GPAW was used with PBEsol to calculate the density, formation energy and volume per atom of 16 crystals that contain germanium. The table gives the results. Unlike the other columns, the mean atomic mass is fixed by the formula. It was not calculated. The calculations cover crystals that may not all be makeable. Some exist only on paper.

```
crystal,structure,density (g/cm³),mean atomic mass (u),formation energy (eV/atom),volume per atom (Å³)
Ta5Ge3,I4/mcm,14.26,140.3,-0.418,16.337
ZrHfSiGe,Pmm2,8.56,92.6,-0.596,17.973
Cd4Ge3SnAs8,C2,5.59,86.6,-0.058,25.703
HfTiSiGe,Pmmm,8.30,81.8,-0.524,16.363
SiGe7Sn2,Imm2,5.19,77.4,0.043,24.765
Ni3PtSiGe3,Pm,9.40,77.1,-0.453,13.633
GeSe,R3m,5.78,75.8,-0.259,21.772
Ge3As4,Fd-3m,5.56,73.9,0.228,22.084
ZnCu2GeSe4,Ama2,5.61,72.6,-0.339,21.514
Si4Ge3Pb2C3,P3m1,5.90,65.1,0.625,18.303
HfSi5Ge6,Cm,5.03,62.9,0.110,20.743
Li2CdGe,P-6m2,4.51,49.7,0.147,18.319
CuGeP2,Ama2,4.44,49.5,-0.053,18.516
Ti3AlGe,Pm-3m,4.09,48.6,0.253,19.769
CdGe2SnO7,C2,5.68,44.4,-1.599,12.978
SiGeC,Imm2,4.39,37.6,0.413,14.224
```

Ta5Ge3 has the highest density in the table, at 14.26 g/cm³. Ti3AlGe has the lowest, at 4.09 g/cm³. In most pairs of crystals, the one with the higher mean atomic mass also has the higher density. SiGe7Sn2 is an exception. Its mean atomic mass is higher than that of Si4Ge3Pb2C3, 77.4 u against 65.1 u. Yet its density is lower, 5.19 g/cm³ against 5.90 g/cm³. SiGe7Sn2 is less dense than Si4Ge3Pb2C3 despite its heavier atoms. The explanation lies in the room they take. Each atom of SiGe7Sn2 occupies 24.765 Å³. Each atom of Si4Ge3Pb2C3 occupies 18.303 Å³. Since density is mass per atom over volume per atom, this settles it. Another counterexample is HfSi5Ge6 compared with CdGe2SnO7. HfSi5Ge6 has the higher mean atomic mass (62.9 u vs. 44.4 u). Its density is lower (5.03 g/cm³ vs. 5.68 g/cm³). Compared with CdGe2SnO7, HfSi5Ge6 has heavier atoms. It is nevertheless the less dense crystal. Its atoms are spread out more, at 20.743 Å³ per atom against 12.978 Å³. Density depends on mean atomic mass and volume per atom, and here the volume dominates. The mean atomic mass is almost equal for SiGe7Sn2 (77.4 u) and Ni3PtSiGe3 (77.1 u). The density is not: 5.19 g/cm³ for SiGe7Sn2, 9.40 g/cm³ for Ni3PtSiGe3.